## Band gap, volume per atom and Poisson's ratio of crystals that contain magnesium

Using SIESTA with PBE+D3(BJ), we computed the band gap, volume per atom and Poisson's ratio of 13 crystals that contain magnesium, and the table reports the results.

| crystal | structure | band gap (eV) | volume per atom (Å³) | Poisson's ratio |
|---|---|---|---|---|
| MgSnN2 | R3m | 0.000 | 14.47 | 0.3026 |
| MgCdO2 | P4/mmm | 0.382 | 11.81 | 0.2762 |
| MgZn3Cd2O6 | C2 | 0.671 | 13.47 | 0.3929 |
| Mg3Ag2Se4 | P-43m | 0.955 | 25.59 | 0.4584 |
| Mg3Ag2Te4 | P-43m | 1.068 | 30.85 | 0.4043 |
| MgZn6O7 | Imm2 | 1.103 | 12.14 | 0.3808 |
| Mg3CdO4 | Pm-3m | 1.127 | 10.80 | 0.2327 |
| Mg3Ag2S4 | P-43m | 1.323 | 22.34 | 0.3986 |
| MgSiN2 | P3m1 | 1.455 | 10.95 | 0.2698 |
| MgSiN2 | R3m | 1.477 | 10.92 | 0.2896 |
| MgSe | wurtzite | 2.745 | 26.42 | 0.3708 |
| MgO | rock salt | 4.552 | 9.47 | 0.1621 |
| K2MgH2F2 | I4/mmm | 4.753 | 15.74 | 0.2385 |

The volume per atom and the Poisson's ratio broadly rise together: a larger volume per atom usually goes with a higher Poisson's ratio. Compared with MgZn6O7, K2MgH2F2 has a larger volume per atom (15.74 Å³ versus 12.14 Å³) but a Poisson's ratio that is lower (0.2385 versus 0.3808), contrary to the general tendency.

The band gaps obtained with PBE+D3(BJ) are, as a rule, smaller than measured band gaps.